The table summarizes PBE results from SIESTA 5.4.2 for the substitution energy and maximum gap near the Fermi level of 15 germanium-doped crystals.

| crystal | crystal structure | defect | substitution energy (eV) | max. gap near the Fermi level (eV) |
|---|---|---|---|---|
| Si3N4 | P31c | Ge-doped, cell of 28 atoms | 2.79 | 4.26 |
| ZrHfSi2O8 | I-4 | Ge-doped, cell of 24 atoms | 3.40 | 4.12 |
| SnSiO4 | C222_1 | Ge-doped, cell of 24 atoms | −0.73 | 3.10 |
| Al2AsP | P3m1 | Ge-doped, +1.2% biaxial strain in the (0001) plane, cell of 36 atoms | 2.25 | 1.65 |
| BPS4 | I-4 | Ge-doped, cell of 30 atoms | 1.68 | 1.41 |
| AlGaInN3 | Cm | Ge-doped, cell of 36 atoms | 0.17 | 1.39 |
| K2BiSbO6 | R3 | Ge-doped, cell of 40 atoms | 1.33 | 1.29 |
| Al3As2P | Imm2 | Ge-doped, cell of 30 atoms | 2.02 | 1.27 |
| Si4SnC5 | R3m | Ge-doped, cell of 40 atoms | 1.31 | 1.05 |
| V3Sb3N8 | R3 | Ge-doped, cell of 28 atoms | 1.95 | 1.00 |
| GaIn3O6 | R3 | Ge-doped, cell of 40 atoms | 1.14 | 0.85 |
| Cu3BiS3 | P2_12_12_1 | Ge-doped, cell of 28 atoms | 0.18 | 0.77 |
| Si2PbC3 | Imm2 | Ge-doped, cell of 30 atoms | 1.37 | 0.76 |
| ZnSiN2 | P3m1 | Ge-doped, cell of 36 atoms | 4.18 | 0.75 |
| AlGa2SbAs2 | Cm | Ge-doped, cell of 36 atoms | 0.57 | 0.36 |

The substitution energy spans from −0.73 eV for Ge-doped SnSiO4 up to 4.18 eV for Ge-doped ZnSiN2. The maximum gap near the Fermi level does not follow the substitution energy in any clear way across this set. Splitting the table helps here: the 3 crystals that contain gallium average 0.63 eV in substitution energy, the remaining ones 1.81 eV.

The energies below are for neutral defects, where atoms are exchanged with the pure elements.